Listed below are 11 point defects in crystals that contain nitrogen with their change in volume per atom and distance to the site's neighbours. These are calculated values, obtained with PBEsol in the unnamed plane-wave code.

| crystal | crystal structure | defect | change in volume (%) | mean distance to neighbours (Å) |
|---|---|---|---|---|
| Si2N2O | Cmc2_1 | 25% Ru | 6.3 | 1.9151 |
| Zn3N2 | Ia-3 | Al-doped, cell of 40 atoms | 0.2 | 1.9252 |
| Ni2Cu2N | P4/mmm | 12.5% Al | 0.8 | 1.9611 |
| ZnSiN2 | R3m | O-doped, cell of 28 atoms | 1.7 | 2.0247 |
| GeN2 | Pa-3 | 3.12% F | 1.0 | 2.0524 |
| TaNbN2 | P-6 | C-doped, cell of 36 atoms | 0.3 | 2.1346 |
| Ta5NbN6 | Pm | Sb-doped, cell of 24 atoms | 1.8 | 2.2359 |
| Hf3N4 | I-43d | Mn-doped, cell of 28 atoms | -0.5 | 2.2904 |
| Cu3N | ReO3 type | S-doped, cell of 32 atoms | 0.0 | 2.3675 |
| Ga2PN | P3m1 | Te-doped, cell of 36 atoms | 3.0 | 2.5426 |
| AcN | wurtzite | 16.7% Si | 7.6 | 2.9820 |

I see no clear relation between the distance to the site's neighbours and the change in volume per atom in this table.